## Maximum shift of a host atom, maximum atomic spin moment and outward shift of the neighbours of germanium vacancies in crystals that contain oxygen: calculated values

Using VASP and r2SCAN, we determined the maximum shift of a host atom, maximum atomic spin moment and outward shift of the neighbours of 11 germanium vacancies in crystals that contain oxygen. The table summarizes these results.

```
crystal    crystal structure                                      defect  max. shift of a host atom (Å)  max. spin moment of an atom (μB)  mean outward shift of neighbours (Å)
Si2GeO6                   C2                Ge vacancy, cell of 35 atoms                           0.38                             0.741                                   0.0
SiGe2SnO8                 P2  Ge vacancy (site 2 of 2), cell of 23 atoms                           0.23                             0.681                                   0.1
YTaGe2O8               I-4m2  Ge vacancy (site 2 of 2), cell of 35 atoms                           0.32                             0.692                                   0.1
GeO2                P4_2/mnm                Ge vacancy, cell of 23 atoms                           0.08                             0.498                                   0.1
SiGeO4                  Cmmm                Ge vacancy, cell of 23 atoms                           0.11                             0.584                                   0.1
Ge3SnO8                   P2  Ge vacancy (site 1 of 3), cell of 23 atoms                           0.19                             0.644                                   0.1
GeSnO4                  Pnc2                Ge vacancy, cell of 23 atoms                           0.27                             0.657                                   0.1
HfGeO4                I4_1/a                Ge vacancy, cell of 23 atoms                           0.13                             0.692                                   0.1
ZrHfGe2O8                I-4  Ge vacancy (site 1 of 2), cell of 23 atoms                           0.14                             0.692                                   0.1
HfGe2SnO8                I-4  Ge vacancy (site 1 of 2), cell of 23 atoms                           0.21                             0.691                                   0.2
TiGeO4               P-42_1m                Ge vacancy, cell of 23 atoms                           0.57                             0.850                                   0.2
```

Crystals with a larger maximum shift of a host atom mostly showed a larger maximum atomic spin moment as well. One deviation concerned the Ge vacancy in GeSnO4 and the Ge vacancy in HfGeO4. Although the Ge vacancy in GeSnO4 had the larger maximum shift of a host atom, with 0.27 Å against 0.13 Å, its maximum atomic spin moment (0.657 μB) was smaller than that of the Ge vacancy in HfGeO4 (0.692 μB). The maximum atomic spin moment ranged from 0.498 μB for the Ge vacancy in GeO2 to 0.850 μB for the Ge vacancy in TiGeO4.